Defect formation energy and maximum gap near the Fermi level of titanium vacancies

This table gathers calculated values of defect formation energy and maximum gap near the Fermi level for 14 titanium vacancies. The calculations used PBE and were run in Quantum ESPRESSO.

| crystal | crystal structure | defect | defect formation energy (eV) | max. gap near the Fermi level (eV) |
|---|---|---|---|---|
| Li4TiO4 | Cmcm | Ti vacancy, cell of 35 atoms | 15.22 | 3.42 |
| TiSiO4 | I-4 | Ti vacancy, cell of 23 atoms | 16.61 | 2.65 |
| HfTi3O8 | P2 | Ti vacancy (site 2 of 3), cell of 23 atoms | 15.00 | 2.22 |
| TiO2 | Pnma | Ti vacancy, cell of 23 atoms | 15.60 | 2.19 |
| TiZn2O4 | P4_122 | Ti vacancy, cell of 27 atoms | 13.22 | 1.94 |
| NaSr2LaTi4O12 | P-42m | Ti vacancy, cell of 39 atoms | 14.48 | 1.93 |
| KLaTi2O6 | Amm2 | Ti vacancy, cell of 29 atoms | 14.23 | 1.78 |
| BaSrTi2O6 | P4/mmm | Ti vacancy, cell of 29 atoms | 14.18 | 1.69 |
| ZrTiO4 | I-4m2 | Ti vacancy, cell of 29 atoms | 14.90 | 1.58 |
| ZrTi2Pb3O9 | Pmm2 | Ti vacancy, cell of 29 atoms | 12.44 | 1.33 |
| Ti3VO8 | Pm | Ti vacancy (site 1 of 3), cell of 23 atoms | 11.61 | 1.10 |
| TiPtGe | half-Heusler | Ti vacancy, cell of 23 atoms | 4.00 | 0.49 |
| Ti2MnNiO6 | R3 | Ti vacancy (3-fold site), cell of 39 atoms | 6.15 | 0.39 |
| TiSiC2 | P6_3mc | Ti vacancy, cell of 31 atoms | 7.10 | 0.24 |

Crystals with a higher defect formation energy tend to have a larger maximum gap near the Fermi level as well. Compare the Ti vacancy in ZrTiO4 and the Ti vacancy in TiZn2O4: the defect formation energy is higher for the Ti vacancy in ZrTiO4 (14.90 eV against 13.22 eV), while the maximum gap near the Fermi level of the Ti vacancy in ZrTiO4 is smaller (1.58 eV against 1.94 eV). Among these crystals, the Ti vacancy in Li4TiO4 has the largest maximum gap near the Fermi level (3.42 eV) and the Ti vacancy in TiSiC2 the smallest (0.24 eV).

We consider neutral defects only, and their energies assume atoms are exchanged with the pure elements.